## Results for crystals of three elements: volume per atom, formation energy and density

My calculations with optB88-vdW in CP2K 2026.2 gave the volume per atom, formation energy and density of the 10 crystals of three elements shown in the table. The column with the mean atomic mass only depends on the formula, so it is not a calculated result.

```
crystal,volume per atom (Å³),formation energy (eV/atom),mean atomic mass (u),density (g/cm³)
Ba3SrBi2 (Immm),45.25,-0.8636,152.93,5.61
SiSn2Pb (Pmm2),34.43,0.2189,118.18,5.70
AlGaBi2 (P3m1),33.71,-0.0016,128.67,6.34
GeSb2Te4 (R3m),33.22,-0.1191,118.08,5.90
ZnPbSe2 (P-6m2),32.25,-0.4324,107.63,5.54
AlAgTe2 (I-42d),31.79,-0.3741,97.51,5.09
CdPbAs2 (I-42d),31.46,0.0026,117.36,6.20
ZrPbS3 (R3m),25.49,-1.2735,78.92,5.14
TaW3S8 (P-6m2),18.76,-1.0978,82.41,7.30
Ti3TaGe2 (I4mm),16.40,-0.4607,78.30,7.93
```

Of all the crystals in the table, Ba3SrBi2 has the largest volume per atom (45.25 Å³) and Ti3TaGe2 the smallest (16.40 Å³). There is a rough trend in the table. The crystals with a higher mean atomic mass usually also have a larger volume per atom. I noticed at least one case that does not fit. With 128.67 u, the mean atomic mass of AlGaBi2 is higher than the 118.18 u of SiSn2Pb, but the volume per atom of AlGaBi2 is smaller, at 33.71 Å³ against 34.43 Å³.